We calculated density, lattice parameter a and density of states near the Fermi level for 7 crystals of the CsCl type. All values come from optB88-vdW calculations carried out in Quantum ESPRESSO.

\begin{tabular}{lrrr}
\hline
crystal & density (g/cm³) & a (Å) & DOS within 0.2 eV of the Fermi level (states/eV per atom) \\
\hline
LiMg & 1.3 & 3.43 & 0.41 \\
CdAg & 9.6 & 3.37 & 0.26 \\
MgAu & 10.3 & 3.29 & 0.28 \\
MgPd & 6.8 & 3.17 & 0.41 \\
ScAg & 6.4 & 3.42 & 0.84 \\
MgSc & 2.5 & 3.57 & 1.26 \\
MgAg & 6.0 & 3.32 & 0.28 \\
\hline
\end{tabular}

The highest density in the table belongs to MgAu (10.3 g/cm³), the lowest to LiMg (1.3 g/cm³). In most pairs of crystals, the one with the larger lattice parameter a has the lower density. The comparison of CdAg with MgPd runs against the tendency: the lattice parameter a of CdAg is larger (3.37 Å against 3.17 Å), whereas its density is higher (9.6 g/cm³ against 6.8 g/cm³). For LiMg and ScAg, the lattice parameter a is nearly equal (3.43 Å against 3.42 Å), whereas the density differs markedly (1.3 g/cm³ against 6.4 g/cm³).